**Effective hole mass and effective electron mass of crystals that contain lanthanum**

The table below lists the effective hole mass and effective electron mass of 6 crystals that contain lanthanum, all calculated with LAK in VASP 6.6.1. Structural relaxation had been carried out beforehand with r2SCAN, and these structures were used without change.

```
crystal,structure,hole mass (mₑ),electron mass (mₑ)
LaTaSn2O6,R-3,0.716,0.508
La2LuAl3O9,Cmmm,0.898,0.528
La2MgSiO6,P4/mmm,1.314,0.572
LaSn2BiO6,R-3,1.923,0.818
LaLuSc2O6,P-3m1,2.053,0.943
LaLuY2O6,Pm,1.224,1.208
```

The effective hole mass ranges from 0.716 mₑ for LaTaSn2O6 to 2.053 mₑ for LaLuSc2O6. On the whole, the effective hole mass is larger where the effective electron mass is larger, although the trend is not strict. Among the departures from this tendency is LaLuY2O6. Its effective electron mass of 1.208 mₑ exceeds the 0.818 mₑ of LaSn2BiO6, whereas its effective hole mass (1.224 mₑ) is smaller than the 1.923 mₑ found for LaSn2BiO6.

A calculation of this type cannot tell us whether each crystal is possible to make. Some of those listed have only been described on paper.